Listed here are 14 crystals that contain hafnium together with their mean nearest-neighbour distance and density. The values were computed with SevenNet-0 in SevenNet 0.13.0. The column for mean atomic mass is obtained from the formula of each crystal and not from the calculations.

| crystal | structure | mean nearest-neighbour distance (Å) | mean atomic mass (u) | density (g/cm³) |
|---|---|---|---|---|
| HfTaC2 | P2/m | 2.26 | 95.9 | 13.475 |
| HfPd | CsCl type | 2.88 | 142.5 | 12.806 |
| ZrHfWN3 | Imm2 | 2.19 | 82.6 | 12.034 |
| Hf4Co7Ge6 | Im-3m | 2.52 | 91.9 | 10.773 |
| Hf2VRu3Si3 | Amm2 | 2.53 | 88.4 | 9.729 |
| HfSi2 | Cmcm | 2.57 | 78.2 | 7.914 |
| ZrHf2TiO8 | Pmm2 | 2.04 | 52.0 | 7.787 |
| Zr3HfO8 | Cmmm | 2.21 | 48.3 | 7.134 |
| HfSnSO2 | P4/mmm | 2.32 | 72.3 | 6.998 |
| Sr3Hf2TiO9 | P-3m1 | 2.18 | 54.1 | 6.642 |
| KHf2FeO6 | Amm2 | 2.08 | 54.8 | 6.458 |
| ZrHfSi2O8 | I-4m2 | 1.72 | 37.8 | 5.632 |
| HfMo2O8 | C2/c | 1.86 | 45.3 | 5.599 |
| HfSnS4 | P-4m2 | 2.55 | 70.9 | 5.537 |

A higher mean atomic mass mostly goes together with a larger mean nearest-neighbour distance in this table. Compared with HfSi2, HfTaC2 has a higher mean atomic mass, 95.9 u against 78.2 u. Its mean nearest-neighbour distance, however, is smaller: 2.26 Å against 2.57 Å. Another exception is found for ZrHfWN3 and HfSnS4. Although ZrHfWN3 has the higher mean atomic mass (82.6 u, against 70.9 u for HfSnS4), its mean nearest-neighbour distance of 2.19 Å is smaller than that of HfSnS4, which is 2.55 Å.